Density of states near the Fermi level and mean nearest-neighbour distance of crystals of two elements

Below are the density of states near the Fermi level and mean nearest-neighbour distance of 12 crystals of two elements. All values were calculated with r2SCAN+D3(BJ), using the unnamed code.

```
crystal           DOS within 0.2 eV of the Fermi level (states/eV per atom)  mean nearest-neighbour distance (Å)
KP3 (I4/mcm)                                                           2.53                                 2.48
AuPt3 (I4/mmm)                                                         1.30                                 2.80
CuI2 (P4_2/nmc)                                                        0.99                                 2.53
NbSe2 (P6_3/mmc)                                                       0.93                                 2.60
VS2 (CdI2 type)                                                        0.73                                 2.34
HfCd (P4/nmm)                                                          0.50                                 3.03
IrO2 (fluorite)                                                        0.46                                 2.12
Li2Mg (Cmcm)                                                           0.45                                 2.91
RuSe2 (rutile)                                                         0.44                                 2.43
Al5W (R32)                                                             0.24                                 2.70
VS2 (P6_3/mmc)                                                         0.16                                 2.35
Sb2Te (P-3m1)                                                          0.07                                 2.98
```

For these crystals, the density of states near the Fermi level gives no clear indication of the mean nearest-neighbour distance. Highest value of density of states near the Fermi level: KP3, 2.53 states/eV per atom. Lowest value: Sb2Te, 0.07 states/eV per atom.